## Band gap and effective electron mass for a set of crystals of three elements

This table gives the band gap and effective electron mass for 12 crystals of three elements. The values come from calculations with PBEsol, done in GPAW. The crystal structures had been relaxed with HSE06 before these calculations.

| crystal | structure | band gap (eV) | electron mass (mₑ) |
|---|---|---|---|
| YAsO3 | R3m | 4.251 | 0.93 |
| TiSiO4 | F-43m | 4.006 | 3.44 |
| TaGaO4 | P2/c | 3.350 | 0.89 |
| BeGeN2 | I-42d | 3.163 | 0.35 |
| SnSiO4 | F-43m | 3.030 | 0.52 |
| InAsO3 | R3m | 2.397 | 0.45 |
| GaAsO3 | R3m | 2.331 | 0.35 |
| B2AsP | P-4m2 | 0.862 | 0.32 |
| B2SbAs | P-4m2 | 0.493 | 0.31 |
| Ag2SiSe3 | Cmc2_1 | 0.451 | 0.10 |
| Bi2SeO2 | I4/mmm | 0.375 | 0.16 |
| AuSbTe | C2/c | 0.369 | 0.15 |

Of all crystals in the table, YAsO3 has the largest band gap, at 4.251 eV. The smallest band gap belongs to AuSbTe, at 0.369 eV. In most cases, a larger effective electron mass goes with a larger band gap.

InAsO3 does not fit the pattern when set beside BeGeN2. Its effective electron mass is larger (0.45 mₑ against 0.35 mₑ). Its band gap is smaller (2.397 eV against 3.163 eV). If only the 7 crystals that contain oxygen are counted, the mean band gap is 2.820 eV. The other crystals give a mean of 1.068 eV.